This file holds work function and surface energy for 10 films with (11-20) faces. The values come from LDA calculations run in GPAW.

```
crystal          crystal structure   film  work function (eV)  surface energy (J/m²)
VBC(11-20)                   P-6m2  4.1 Å                5.47                    2.2
Co2NiGe2(11-20)               P3m1  7.7 Å                5.07                    1.9
WN(11-20)                  WC type  8.5 Å                4.74                    2.2
WMoN2(11-20)                  P3m1  7.0 Å                4.70                    2.9
SnPbTe2(11-20)                R-3m  6.7 Å                4.48                    0.6
TaMoC2(11-20)                P-6m2  5.9 Å                4.42                    3.5
MoN(11-20)                P6_3/mmc  4.2 Å                4.33                    2.9
TlPb(11-20)                   R-3m  5.1 Å                4.18                    0.5
ZrHfN2(11-20)                P-6m2  7.8 Å                4.05                    3.1
MgAg(11-20)                   R-3m  4.5 Å                3.77                    1.0
```

The work function is largest for VBC(11-20) and smallest for MgAg(11-20). The values are 5.47 eV and 3.77 eV. Knowing the work function of a crystal here does not help predict its surface energy. SnPbTe2(11-20) and TaMoC2(11-20) have nearly the same work function (4.48 eV and 4.42 eV). Their surface energy differs clearly: 0.6 J/m² against 3.5 J/m².